# Aluminium-doped crystals: distance to the site's neighbours, change in volume per atom and substitution energy

The table below gives calculated values of the distance to the site's neighbours, change in volume per atom and substitution energy for 9 aluminium-doped crystals. All calculations used MACE-MPA-0 as implemented in MACE 0.3.16.

| crystal | crystal structure | defect | mean distance to neighbours (Å) | change in volume (%) | substitution energy (eV) |
|---|---|---|---|---|---|
| SiO2 | P1 | Al-doped, cell of 24 atoms | 1.75 | 3.754 | 1.484 |
| TiMoSi | Ima2 | Al-doped, cell of 24 atoms | 2.60 | 1.073 | 1.232 |
| SiPbC2 | P-4m2 | Al-doped, cell of 32 atoms | 2.06 | 0.857 | 0.825 |
| TaSi3Ge2C2 | Cm | Al-doped, cell of 24 atoms | 1.98 | 1.071 | 0.014 |
| Si7C | Pmm2 | Al-doped, cell of 32 atoms | 2.49 | 5.076 | -0.859 |
| Nb3In | Pm-3n | Al-doped, cell of 32 atoms | 2.86 | -0.861 | -0.902 |
| Mo3Sn | Pm-3n | Al-doped, cell of 32 atoms | 2.79 | -0.934 | -1.133 |
| Ge3N4 | I-43d | Al-doped, cell of 28 atoms | 1.88 | -0.433 | -2.050 |
| Si2GeSn3N8 | Pm | Al-doped, cell of 28 atoms | 1.91 | -4.570 | -2.284 |

Among the crystals listed, the highest substitution energy is found for Al-doped SiO2, at 1.484 eV, while Al-doped Si2GeSn3N8 has the lowest, at -2.284 eV. With few exceptions, the change in volume per atom is larger where the substitution energy is higher.

For Al-doped TiMoSi and Al-doped Si7C, the trend does not hold: the substitution energy is 1.232 eV for Al-doped TiMoSi and -0.859 eV for Al-doped Si7C, whereas the change in volume per atom is 1.073 % and 5.076 %, respectively, so the change in volume per atom of Al-doped TiMoSi is smaller. A mean substitution energy of -1.440 eV is found for the 3 crystals that contain germanium, and one of 0.108 eV for all others. Here, the defects carry no charge, and the energies refer to exchange of atoms with the pure elements.